Computed Poisson's ratios of crystals that contain caesium

This table holds calculated values, not measured ones: the Poisson's ratios of 14 crystals that contain caesium, obtained with PBE in VASP. I did not calculate the mean atomic mass. It comes directly from the chemical formula.

| crystal | structure | Poisson's ratio | mean atomic mass (u) |
|---|---|---|---|
| CsAu3O2 | P-3m1 | 0.3928 | 126 |
| Cs2IBr | P4/mmm | 0.2793 | 118 |
| Cs2InAgBr6 | Fm-3m | 0.4159 | 97 |
| CsRbBr2 | R-3m | 0.2801 | 95 |
| Cs3KSe6 | Cm | 0.2559 | 91 |
| Cs2Rb3KBr6 | Cmmm | 0.2904 | 87 |
| CsKSe3 | Cmc2_1 | 0.2745 | 82 |
| Cs2Rb2Se3S3 | Cm | 0.2815 | 77 |
| Cs2AgAsCl6 | Fm-3m | 0.3376 | 66 |
| CsRbInAgCl6 | F-43m | 0.3461 | 65 |
| CsRbTiCl6 | F-43m | 0.2882 | 53 |
| CsAlSO | Imma | 0.2862 | 52 |
| CsAsH2O4 | P2_1 | 0.3154 | 34 |
| CsRbNa2H4O4 | Cm | 0.3025 | 28 |

Knowing the Poisson's ratio of a crystal in this table tells me little about its mean atomic mass. If I take the 3 crystals that contain silver, their Poisson's ratios average 0.3665. For the rest of the table the average is 0.2952. The Poisson's ratio ranges from 0.2559 for Cs3KSe6 to 0.4159 for Cs2InAgBr6. I should add that such calculations leave open whether each of these crystals can be made. Some of them exist only on paper.